For this exercise we took 13 films with (001) faces and calculated their density of states near the Fermi level and work function with AM05, using SIESTA. The results are in the table. As a first step, done beforehand, the crystal structures had been relaxed with PBEsol.

| crystal | crystal structure | film | DOS within 0.2 eV of the Fermi level (states/eV per atom) | work function (eV) |
|---|---|---|---|---|
| TiN(001) | rock salt | 10.5 Å | 0.404 | 2.766 |
| TiSi2(001) | Fddd | 10.6 Å | 0.554 | 3.457 |
| Fe(001) | bcc | 8.4 Å | 1.311 | 3.605 |
| MgAl4(001) | C2/m | 12.5 Å | 0.404 | 4.092 |
| NiSi(001) | Pnma | 5.5 Å | 0.578 | 4.141 |
| MnSi(001) | P2_13 | 6.7 Å | 0.619 | 4.146 |
| Al4Ni3(001) | C2/m | 9.0 Å | 0.555 | 4.200 |
| Rh3Te4(001) | C2/m | 11.8 Å | 0.677 | 4.584 |
| MnAs(001) | Pnma | 8.9 Å | 0.771 | 4.612 |
| CoNiSi2(001) | P2_1 | 4.4 Å | 0.579 | 4.642 |
| TiCr2S4(001) | C2/m | 5.3 Å | 0.799 | 4.742 |
| FeCo3(001) | C2/c | 4.0 Å | 1.338 | 4.829 |
| TiAu2(001) | I4/mmm | 8.5 Å | 1.187 | 4.979 |

The largest work function in the table belonged to TiAu2(001), with 4.979 eV, and the smallest to TiN(001), with 2.766 eV. Next we compared the density of states near the Fermi level with the work function. Crystals with a higher density of states near the Fermi level mostly had a larger work function as well, though not in every case. Not all crystals followed this. Compared with CoNiSi2(001), Fe(001) had a higher density of states near the Fermi level, 1.311 states/eV per atom against 0.579 states/eV per atom, and still a smaller work function, 3.605 eV against 4.642 eV.